Computed mean nearest-neighbour distance and band gap for single layers

For 13 single layers, we calculate the mean nearest-neighbour distance and band gap with PBE, running the calculations in VASP 6.6.1, and collect the results in the table below.

| crystal | mean nearest-neighbour distance (Å) | band gap (eV) |
|---|---|---|
| ScInSe3 | 2.6085 | 0.731 |
| TiS2 | 2.4287 | 0.742 |
| In3TeSeS | 2.6611 | 1.358 |
| YCl3 | 2.6562 | 5.118 |
| TaWS4 | 2.4355 | 0.000 |
| ZrTiPTe2 | 2.6692 | 0.000 |
| FeS | 2.1696 | 0.000 |
| Bi3Sb3Se8S | 2.8379 | 0.629 |
| Zn3BeSi4C4S4 | 1.9426 | 0.000 |
| Mo2TeSe3 | 2.5737 | 1.324 |
| MnAlGaTe4 | 2.6766 | 0.000 |
| InSb3Te3Se3 | 2.8635 | 0.507 |
| WMoO4 | 2.0405 | 1.093 |

Knowing the mean nearest-neighbour distance of a crystal here tells us little about its band gap. Compare YCl3 and ZrTiPTe2: almost equal in mean nearest-neighbour distance (2.6562 Å and 2.6692 Å), they part ways in band gap (5.118 eV and 0.000 eV).